Computed volume per atom and band gap across crystals of space group I4/mmm that contain chlorine

For 9 crystals of space group I4/mmm that contain chlorine, the table gives volume per atom and band gap. The values come from PBEsol calculations that I run in VASP.

| crystal | volume per atom (Å³) | band gap (eV) |
|---|---|---|
| Ca2CuCl2O2 | 15.618 | 0.000 |
| Mg2CuCl2O2 | 14.697 | 0.000 |
| Sr2CuCl2O2 | 17.210 | 0.000 |
| Ba2CuCl2O2 | 19.254 | 0.000 |
| Al2Cl5F | 22.250 | 0.831 |
| Cs2Pb2Br5Cl | 39.591 | 1.452 |
| Rb4PdPtCl8 | 31.604 | 1.550 |
| Cs2Sr2BrCl5 | 36.330 | 4.660 |
| K2MgCl4 | 26.701 | 4.857 |

Averaged over the crystals that contain oxygen, 4 in all, the band gap is 0.000 eV. For the rest it is 2.670 eV. I see a tendency for the volume per atom to be larger in crystals whose band gap is larger. Compare K2MgCl4 with Cs2Pb2Br5Cl. The band gap is 4.857 eV for K2MgCl4 and 1.452 eV for Cs2Pb2Br5Cl. The volume per atom is 26.701 Å³ and 39.591 Å³. So K2MgCl4 has the larger band gap and yet the smaller volume per atom. The band gaps here come from PBEsol, which usually underestimates them compared with measurement.